Table of formation energy and volume per atom for crystals of three elements

This table holds 9 crystals of three elements. For each one it gives the formation energy and volume per atom, as calculated with PBEsol in the unnamed plane-wave code.

| crystal | formation energy (eV/atom) | volume per atom (Å³) |
|---|---|---|
| ZrSiO4 (P4/mmm) | −2.4106 | 9.5 |
| Ca6SeS5 (P-62m) | −2.1013 | 23.2 |
| TaNb2N3 (P-62m) | −1.3355 | 10.7 |
| TbYGa4 (P6/mmm) | −0.6938 | 20.2 |
| TaNb2P3 (P2/m) | −0.6420 | 15.9 |
| Hf3WSi8 (Amm2) | −0.4767 | 15.4 |
| CuAu5Sn6 (C2/m) | −0.1886 | 21.9 |
| Li2In5Ag (I4/mmm) | −0.1669 | 20.8 |
| TiCo4Mo (F-43m) | −0.1473 | 11.7 |

We see no clear link between the formation energy and the volume per atom in these data.